## Calculated mean nearest-neighbour distance and formation energy of crystals that contain silver

The table below lists the mean nearest-neighbour distance and formation energy of 13 crystals that contain silver, all calculated with PET-OMat-S in UPET.

```
crystal,structure,mean nearest-neighbour distance (Å),formation energy (eV/atom)
AgW2,CdI2 type,2.6551,0.56
AgW3,Immm,2.6978,0.56
Ni3Cu7Ag2,P-4m2,2.5594,0.09
AgAu3Pd,P3m1,2.7180,0.09
InNiAg,I4mm,2.6903,0.04
Ga4Ag,Ccce,2.6572,0.03
NiCu4AgSn2,Pm,2.6277,0.01
Cd3CoAgPd3,P4mm,2.7809,-0.03
Ni5AgSn2,Amm2,2.6001,-0.07
MnAgPtGe,F-43m,2.7524,-0.08
Li4InAgSn2,R-3m,2.8345,-0.32
In2CuAgSe4,I-4,2.5274,-0.43
LiAg2PS4,I-42m,2.2514,-0.44
```

The mean nearest-neighbour distance is largest for Li4InAgSn2 (2.8345 Å) and smallest for LiAg2PS4 (2.2514 Å). The mean nearest-neighbour distance does not follow the formation energy in any recognisable way across this set. It should be kept in mind that some of these crystals exist only on paper. The calculations do not show whether each of them can actually be made.